For 7 crystals of space group P3m1, maximum atomic spin moments were computed at the HSE06 level using VASP 6.6.1 and are summarized in the table. Input structures were relaxed with PBE+D3(BJ) in a separate step. Unlike the other columns, the mean atomic mass follows from the chemical formula rather than from calculation.

```
crystal     max. spin moment of an atom (μB)  mean atomic mass (u)
TiVSeS3                                 1.17                    46
V2Se3S                                  1.24                    62
ZrV2Se5S                                1.39                    69
Hf2VSe3S3                               1.41                    82
HfVSe3S                                 1.41                    83
YMoSe3                                  1.83                    84
TiPt2Te5Se                              0.48                   128
```

Maximum atomic spin moment varies independently of mean atomic mass across the listed crystals, as far as the table shows. YMoSe3 has the largest maximum atomic spin moment in the table (1.83 μB), and TiPt2Te5Se has the smallest maximum atomic spin moment (0.48 μB).